## The minimum direct gap, density and volume per atom of crystals that contain oxygen

Calculations with r2SCAN+D3(BJ)-ATM in the unnamed code give the minimum direct gap, density and volume per atom of the 16 crystals that contain oxygen listed in the table below. The mean atomic mass in the table is not a result of the calculations. It follows directly from the formula.

| crystal | structure | minimum direct gap (eV) | density (g/cm³) | volume per atom (Å³) | mean atomic mass (u) |
|---|---|---|---|---|---|
| CO2 | P6_222 | 7.2 | 3.0 | 8.0 | 15 |
| MgCO3 | R-3c | 6.4 | 3.0 | 9.2 | 17 |
| LaScO3 | Pnma | 4.5 | 5.8 | 13.2 | 46 |
| MgZnH4O4 | C2/m | 4.0 | 3.3 | 7.9 | 16 |
| SiGeO4 | P-42_1m | 4.0 | 5.4 | 8.5 | 27 |
| Sc2O3 | Fdd2 | 3.4 | 4.2 | 11.0 | 28 |
| TaNbO5 | P2_1/m | 3.4 | 6.1 | 13.8 | 51 |
| KTaO3 | cubic perovskite | 3.3 | 7.0 | 12.6 | 54 |
| RbTaO3 | cubic perovskite | 3.0 | 8.0 | 13.1 | 63 |
| ZrTiO4 | I-4m2 | 2.9 | 4.4 | 12.8 | 34 |
| YScV2O8 | I-4 | 2.9 | 4.6 | 11.0 | 30 |
| Bi2O3 | Fdd2 | 2.7 | 9.0 | 17.2 | 93 |
| Ba3Ti2SnO9 | P4/mmm | 2.4 | 6.5 | 13.1 | 51 |
| CsTaO3 | cubic perovskite | 2.3 | 8.7 | 13.8 | 72 |
| WO2 | P6_3/mmc | 1.8 | 10.4 | 11.5 | 72 |
| Cu2O | Pn-3m | 0.8 | 6.3 | 12.6 | 48 |

As a broad tendency, the crystals with the larger volume per atom are also those with the higher mean atomic mass, but the tendency admits exceptions. The tendency does not hold for LaScO3 and WO2. Here the crystal with the larger volume per atom, LaScO3 (13.2 Å³ against 11.5 Å³), has the lower mean atomic mass: 46 u against 72 u. The volume per atom spans a range from 7.9 Å³ for MgZnH4O4 up to 17.2 Å³ for Bi2O3. Consider the series KTaO3 12.6 Å³, RbTaO3 13.1 Å³, CsTaO3 13.8 Å³. One element is replaced by the next one down its group, and each time the volume per atom increases.